# Comparing crystals of space group Imm2 by density and mean nearest-neighbour distance

Below are 15 crystals of space group Imm2 with their density and mean nearest-neighbour distance, as calculated in VASP with PBEsol. Unlike the other columns, the mean atomic mass needs no calculation beyond the formula.

| crystal | density (g/cm³) | mean nearest-neighbour distance (Å) | mean atomic mass (u) |
|---|---|---|---|
| Mg5TeSe2S2 | 3.030 | 2.52 | 47.1 |
| NiSi2P3 | 3.381 | 2.20 | 34.6 |
| Si3Sn | 3.639 | 2.41 | 50.7 |
| Al2In3As2P3 | 4.383 | 2.47 | 64.1 |
| Zn2SnSeS2 | 5.673 | 2.56 | 65.4 |
| Cd5Te4Se | 5.806 | 2.74 | 115.1 |
| Ge2SnTeSe2 | 6.118 | 2.77 | 91.6 |
| YScInN3 | 6.325 | 2.29 | 48.5 |
| Al2GaBi3 | 6.507 | 2.74 | 125.1 |
| GeBi2Te3Se | 7.106 | 2.83 | 136.1 |
| LaAl2BiO6 | 7.657 | 2.00 | 49.8 |
| InAu2Sb3 | 8.852 | 2.69 | 145.7 |
| TaNbAsP | 9.681 | 2.54 | 94.9 |
| HfTaNbN3 | 12.658 | 2.18 | 82.4 |
| CoPdPt | 14.741 | 2.63 | 120.1 |

On the whole, the mean atomic mass and the mean nearest-neighbour distance go up together: a higher mean atomic mass tends to come with a larger mean nearest-neighbour distance. HfTaNbN3 and Mg5TeSe2S2 do not follow this. The mean atomic mass of HfTaNbN3 is higher (82.4 u versus 47.1 u), but its mean nearest-neighbour distance of 2.18 Å is smaller than the 2.52 Å of Mg5TeSe2S2. GeBi2Te3Se comes out with the largest mean nearest-neighbour distance, at 2.83 Å, while LaAl2BiO6 has the smallest mean nearest-neighbour distance, at 2.00 Å.

A word of caution: some of these crystals exist only on paper, and calculations of this kind can't tell us which ones can be made.